Crystals that contain gold and their formation energy, density and volume per atom

For 10 crystals that contain gold, the formation energy, density and volume per atom were calculated with PBEsol. The program used was VASP. The table below shows the results. Only the mean atomic mass does not come from the calculations. It is computed from the formula.

| crystal | structure | formation energy (eV/atom) | density (g/cm³) | mean atomic mass (u) | volume per atom (Å³) |
|---|---|---|---|---|---|
| K3AuSi4 | Pmmn | −0.159 | 3.11 | 53.3 | 28.5 |
| AlAuIr3B7 | Pm | 0.044 | 11.51 | 73.0 | 10.5 |
| KAuCl2 | Amm2 | −0.830 | 5.08 | 76.7 | 25.1 |
| In3AuAs2Se2 | P-4m2 | −0.217 | 6.36 | 106.2 | 27.7 |
| In4Ag6AuPd | Cm | −0.141 | 10.86 | 117.5 | 18.0 |
| Ag4Au | R-3m | −0.019 | 12.51 | 125.7 | 16.7 |
| Cu2AuBi3 | P-3m1 | 0.033 | 11.87 | 158.5 | 22.2 |
| Ag2Au2Pt | P2/m | −0.044 | 16.40 | 161.0 | 16.3 |
| InAu2 | I4/mcm | −0.128 | 13.83 | 169.6 | 20.4 |
| InAu3Bi | P2/m | −0.061 | 13.62 | 182.9 | 22.3 |

When the crystals are compared by formation energy, those with a higher formation energy mostly have a smaller volume per atom. The tendency does not hold for K3AuSi4 and KAuCl2. For K3AuSi4, the formation energy is −0.159 eV/atom and the volume per atom is 28.5 Å³. For KAuCl2, they are −0.830 eV/atom and 25.1 Å³. So K3AuSi4 has the higher formation energy but the larger volume per atom.

Cu2AuBi3 and In4Ag6AuPd break the tendency too. The formation energy of Cu2AuBi3 is higher, at 0.033 eV/atom compared with −0.141 eV/atom for In4Ag6AuPd, but its volume per atom is larger, at 22.2 Å³ compared with 18.0 Å³. Averaged over the 3 crystals that contain silver, the volume per atom is 17.0 Å³. Averaged over the rest, it is 22.4 Å³.